# Exercise: comparing volume per atom and band gap across crystals that contain chlorine

The values in the table are not measured but calculated: volume per atom and band gap for 15 crystals that contain chlorine, obtained with optB88-vdW in VASP. No calculation is needed for the mean atomic mass, which is determined by the formula alone.

| crystal | structure | mean atomic mass (u) | volume per atom (Å³) | band gap (eV) |
|---|---|---|---|---|
| Cs2SnPbCl6 | P4/mmm | 80.44 | 35.3 | 1.34 |
| Hg2PCl | P3m1 | 116.90 | 29.3 | 0.00 |
| Cd2PCl | P3m1 | 72.81 | 28.4 | 0.00 |
| CdPbCl4 | P4/mmm | 76.90 | 25.9 | 1.96 |
| NbBiCl | P3m1 | 112.45 | 23.8 | 0.00 |
| Pb2NCl | R-3m | 115.96 | 22.8 | 0.00 |
| NbSbCl | P3m1 | 83.37 | 22.8 | 0.00 |
| NaCl | rock salt | 29.22 | 21.8 | 5.19 |
| Cu4ICl3 | P-43m | 60.93 | 21.6 | 0.63 |
| Sn2NCl | R-3m | 71.72 | 20.9 | 0.00 |
| Na3LiCl4 | Pm-3m | 27.21 | 20.7 | 5.38 |
| LiCl | wurtzite | 21.20 | 20.4 | 5.93 |
| NaLiCl2 | P4/mmm | 25.21 | 19.5 | 5.63 |
| NaLi3Cl4 | Pm-3m | 23.20 | 18.2 | 5.97 |
| LiCl | rock salt | 21.20 | 16.6 | 6.48 |

Here the mean atomic mass and the band gap tend to move in opposite directions. Not every pair follows this. Although Cs2SnPbCl6 has a higher mean atomic mass than Sn2NCl (80.44 u against 71.72 u), its band gap is larger (1.34 eV against 0.00 eV). The 5 crystals that contain lithium have a mean band gap of 5.88 eV. The others have a mean of 0.91 eV.